Crystals that contain tin: elastic constant C11 and elastic constant C13

What follows is a table of 9 crystals that contain tin. The elastic constant C11 and elastic constant C13 in it were calculated at the PBE level with CP2K 2026.2.

| crystal | structure | C11 (GPa) | C13 (GPa) |
|---|---|---|---|
| GeSnPb2 | R3m | 48.28 | 23 |
| InAuSn2 | P-3m1 | 64.93 | 32 |
| LaSnPb2 | P4/mmm | 66.16 | 41 |
| GeSn2C | P3m1 | 104.09 | 32 |
| SiGe7Sn2 | R3m | 104.85 | 24 |
| GeSn2C | P-4m2 | 112.22 | 45 |
| CoNi2Sn6 | I4/mmm | 119.38 | 50 |
| Si2Ge3Sn | I-4m2 | 130.16 | 39 |
| LaPt2Sn | P4/mmm | 136.69 | 81 |

Elastic constant C11 and elastic constant C13 broadly move in the same direction in this set: a higher elastic constant C11 tends to come with a higher elastic constant C13. For SiGe7Sn2 and LaSnPb2, the elastic constant C11 is 104.85 GPa and 66.16 GPa, and the elastic constant C13 is 24 GPa and 41 GPa. Here the crystal with the higher elastic constant C11 has the lower elastic constant C13, against the tendency. The elastic constant C11 ranges from 48.28 GPa for GeSnPb2 up to 136.69 GPa for LaPt2Sn.